Crystals of space group Cm and their density, formation energy and volume per atom

The table lists the density, formation energy and volume per atom of 11 crystals of space group Cm. All values were calculated with PET-OMAD-S in UPET 0.3.1.

```
crystal       density (g/cm³)  formation energy (eV/atom)  volume per atom (Å³)
GePb4C3                   9.7                      0.7909                20.132
GaB4As5                   5.4                      0.0081                15.107
Ga3InAsN3                 5.6                     -0.1156                16.246
AlGa2SbAs2                4.9                     -0.2593                24.627
Al2Ga2AsN3                4.8                     -0.5646                13.382
In2IBr                    5.6                     -0.6299                32.559
Ca2Ge2Te3Se3              5.1                     -0.6746                27.581
Al3Ga3PN5                 4.4                     -0.7864                12.260
Al5Ga2InN8                4.6                     -1.0579                11.269
Sc4InB2N7                 4.3                     -1.0980                11.356
Al5InN6                   4.1                     -1.2038                11.225
```

The highest density in the table is that of GePb4C3, 9.7 g/cm³. The lowest is that of Al5InN6, 4.1 g/cm³. In general, a higher formation energy goes with a higher density, with some exceptions. AlGa2SbAs2 and In2IBr go against this tendency. The formation energy of AlGa2SbAs2 is higher (-0.2593 eV/atom against -0.6299 eV/atom), yet its density is lower (4.9 g/cm³ against 5.6 g/cm³).